### Distance to the site's neighbours and change in volume per atom in a set of aluminium-doped crystals

For 8 aluminium-doped crystals, the distance to the site's neighbours and change in volume per atom were calculated with SevenNet-0, using SevenNet 0.13.0, and the results are collected in the following table.

| crystal | crystal structure | defect | mean distance to neighbours (Å) | change in volume (%) |
|---|---|---|---|---|
| InCuO2 | R-3m | Al-doped, cell of 28 atoms | 1.96 | -4.149 |
| HfSiO4 | F-43m | Al-doped, cell of 24 atoms | 1.76 | -3.458 |
| Co3O4 | Fd-3m | Al-doped, cell of 28 atoms | 1.82 | -0.825 |
| CoPtO2 | R-3m | Al-doped, cell of 28 atoms | 1.85 | -0.782 |
| Ge3Sn3N8 | P-6 | Al-doped, cell of 28 atoms | 1.89 | 0.094 |
| Zn3SeS2 | R3 | Al-doped, cell of 24 atoms | 2.31 | 0.482 |
| SiGe9 | R3m | Al-doped, cell of 40 atoms | 2.49 | 0.656 |
| FeCo2Si | Heusler | Al-doped, cell of 32 atoms | 2.53 | 1.219 |

The distance to the site's neighbours is largest for Al-doped FeCo2Si, at 2.53 Å, and smallest for Al-doped HfSiO4, at 1.76 Å. On the whole, the crystals with the larger change in volume per atom are also those with the larger distance to the site's neighbours. Compare Al-doped Co3O4 with Al-doped InCuO2. The change in volume per atom is larger for Al-doped Co3O4 (-0.825 %, against -4.149 %), while the distance to the site's neighbours of Al-doped Co3O4 is smaller (1.82 Å, against 1.96 Å). Separating the 4 crystals that contain oxygen from the others gives mean distances to the site's neighbours of 1.85 Å and 2.31 Å, respectively.